Formation energy, maximum zone-centre phonon frequency without LO shift, mean nearest-neighbour distance and minimum optical phonon frequency in crystals that contain tin, calculated values

This table covers 11 crystals that contain tin. It shows the formation energy, maximum zone-centre phonon frequency without LO shift, mean nearest-neighbour distance and minimum optical phonon frequency of each. The values were computed with PBE, using GPAW.

```
crystal                formation energy (eV/atom)  max. phonon at Γ, no LO shift (cm⁻¹)  mean nearest-neighbour distance (Å)  min. optical phonon at Γ (cm⁻¹)
SiSn3O8 (R-3)                               -1.68                                   690                               1.9236                            89.91
Ca2TiSnO6 (Amm2)                            -2.58                                   790                               2.0068                           -33.42
Si3Sn (R3m)                                  0.14                                   458                               2.4317                            77.11
Si3Ge4Sn (Amm2)                              0.07                                   386                               2.4568                            44.09
Be2Sn (antifluorite)                         0.54                                   346                               2.5168                           274.33
Ge3Sn (Cmcm)                                 0.03                                   252                               2.5368                            44.47
CuAuSn2 (P-3m1)                             -0.12                                   197                               2.7199                            75.27
ScAuSn (half-Heusler)                       -0.78                                   197                               2.8175                           145.78
GaSn (NiAs type)                             0.06                                   140                               2.9380                            84.25
GeSnTe2 (R-3m)                              -0.17                                   136                               3.0621                           -61.31
Ca2Sn (antifluorite)                        -0.62                                   169                               3.2776                           141.01
```

The maximum zone-centre phonon frequency without LO shift ranges from 136 cm⁻¹ to 790 cm⁻¹. The low end is GeSnTe2. The high end is Ca2TiSnO6. Crystals with a larger mean nearest-neighbour distance mostly have a lower maximum zone-centre phonon frequency without LO shift. This is a tendency, not a strict rule. Ca2TiSnO6 and SiSn3O8 go against this tendency. Ca2TiSnO6 has the larger mean nearest-neighbour distance, 2.0068 Å against 1.9236 Å. Yet its maximum zone-centre phonon frequency without LO shift is higher, 790 cm⁻¹ against 690 cm⁻¹. Among the crystals here, 3 contain silicon. For these, the maximum zone-centre phonon frequency without LO shift averages 511 cm⁻¹. For all others it averages 278 cm⁻¹.

The table lists imaginary phonon frequencies as negative numbers. Any imaginary frequency means the structure is unstable as given.